Listed: distance to the site's neighbours and substitution energy of 7 point defects in crystals that contain boron. All values were calculated with PBEsol in Quantum ESPRESSO.

| crystal | crystal structure | defect | mean distance to neighbours (Å) | substitution energy (eV) |
|---|---|---|---|---|
| B2PN | P3m1 | Si-doped, cell of 36 atoms | 1.9274 | 1.50 |
| TaGe2B | P3m1 | Ga-doped, cell of 36 atoms | 2.1833 | 0.27 |
| BN | zinc blende | C-doped, cell of 54 atoms | 1.5748 | 4.69 |
| B4PN3 | Cm | Si-doped, cell of 40 atoms | 1.8779 | 7.01 |
| Ti4Al2BC | P-3m1 | N-doped, cell of 32 atoms | 2.0856 | -2.36 |
| CrB | Cmcm | P-doped, cell of 24 atoms | 1.9629 | 1.43 |
| CrFeB4 | P-6m2 | Co-doped, cell of 24 atoms | 2.0860 | 0.37 |

A tendency is seen for the substitution energy to be lower in crystals whose distance to the site's neighbours is larger. Ga-doped TaGe2B and N-doped Ti4Al2BC run against this. Ga-doped TaGe2B has the larger distance to the site's neighbours (2.1833 Å against 2.0856 Å), but its substitution energy, 0.27 eV, is higher than the -2.36 eV of N-doped Ti4Al2BC.

The defects are neutral, and their energies are for atoms exchanged with the pure elements.